**Crystals that contain scandium, densities of states near the Fermi level**

Listed below are the densities of states near the Fermi level of 7 crystals that contain scandium, as calculated with r2SCAN in VASP 6.6.1. The atomic positions and cell shapes were relaxed with PBE first. No calculation is involved in the mean atomic mass. It is fixed by the formula.

| crystal | DOS within 0.2 eV of the Fermi level (states/eV per atom) | mean atomic mass (u) |
|---|---|---|
| Sc2CdPbO6 (P-6m2) | 0.104 | 51 |
| ScTaB4 (Pmmm) | 0.110 | 45 |
| YSc2Al2As5 (R3m) | 0.130 | 61 |
| Sc4AlGeC2 (P-6m2) | 0.309 | 38 |
| ScPdC2 (P4/nmm) | 0.367 | 44 |
| ScNi2Si2 (I4/mmm) | 0.657 | 44 |
| ScNbNi2 (Pm) | 0.658 | 64 |

The density of states near the Fermi level is highest for ScNbNi2 (0.658 states/eV per atom) and lowest for Sc2CdPbO6 (0.104 states/eV per atom). For these crystals, the density of states near the Fermi level and the mean atomic mass appear to be unrelated. A similar density of states near the Fermi level does not guarantee a similar mean atomic mass. ScNi2Si2 and ScNbNi2 have 0.657 states/eV per atom and 0.658 states/eV per atom, but 44 u and 64 u. Bear in mind that some of these crystals exist only on paper, and calculations like these don't show which ones can be made.